**Volume per atom and c/a ratio of crystals of two elements from calculation**

Listed below are 15 crystals of two elements, each with its volume per atom and c/a ratio as calculated with PBE+D3(BJ) in the unnamed code.

```
crystal     structure  volume per atom (Å³)   c/a
SnO          litharge                 17.50  1.24
W2C             P-3m1                 12.38  1.53
TiS2        CdI2 type                 18.00  1.64
Bi2Se3    tetradymite                 28.21  6.86
SnSe2    2H-MoS2 type                 24.41  3.00
CrI3        BiI3 type                 32.67  2.86
PtSe2    2H-MoS2 type                 20.18  3.07
SnSe2       CdI2 type                 25.57  1.56
CdI2        CdI2 type                 35.45  1.61
ScCl3             R-3                 25.78  2.79
SiS2     2H-MoS2 type                 17.50  3.67
GeI2        CdI2 type                 35.09  1.62
MoS2         P6_3/mmc                 17.30  3.84
BiTe            P-3m1                 33.78  5.41
MoS2     2H-MoS2 type                 17.31  3.84
```

Across these crystals, the c/a ratio does not follow the volume per atom in any evident way. At the top of the range in volume per atom stands CdI2 with 35.45 Å³, while W2C, with 12.38 Å³, sits at the bottom.